**Crystals of space group P3m1: band gaps**

For this part of the report, 14 crystals of space group P3m1 were calculated with PBE0@PBE in GPAW 26.7.0, and their band gaps are given in the table. All crystals had first been relaxed with PBEsol, and these structures were then used for the calculations. The mean atomic mass was not calculated in the runs. It was worked out from the chemical formula.

| crystal | band gap (eV) | mean atomic mass (u) |
|---|---|---|
| ZnCd3Te4 | 2.24 | 114.1 |
| ZnHgPbS3 | 2.27 | 94.9 |
| Zn6Te5Se | 2.27 | 92.4 |
| ZnCd3Se4 | 2.27 | 89.8 |
| ZnCd3S4 | 3.01 | 66.4 |
| Ga2InP3 | 2.52 | 57.9 |
| Al2BAs3 | 1.83 | 48.3 |
| MgBeSe2 | 4.32 | 47.8 |
| MgZn2CdO4 | 2.68 | 41.4 |
| HfSi2SnO8 | 5.57 | 40.1 |
| Al2GaInN4 | 2.73 | 36.8 |
| ZrSi2SnO8 | 5.68 | 32.8 |
| Mg6SeS5 | 4.46 | 32.1 |
| AlB5N6 | 5.30 | 13.8 |

Of all the crystals in the table, ZrSi2SnO8 had the largest band gap (5.68 eV), and Al2BAs3 had the smallest band gap (1.83 eV). I found that a higher mean atomic mass usually went together with a smaller band gap. The trend was broken by ZnHgPbS3 and Al2BAs3: although the mean atomic mass of ZnHgPbS3 (94.9 u) was higher than that of Al2BAs3 (48.3 u), its band gap (2.27 eV) was larger than that of Al2BAs3 (1.83 eV). ZnCd3S4 and MgZn2CdO4 likewise went against the tendency. In our results ZnCd3S4 showed the higher mean atomic mass (66.4 u versus 41.4 u) together with a larger band gap (3.01 eV versus 2.68 eV). The band gap decreased steadily along the series ZnCd3S4 3.01 eV, ZnCd3Se4 2.27 eV, ZnCd3Te4 2.24 eV, in which one element moved down its group.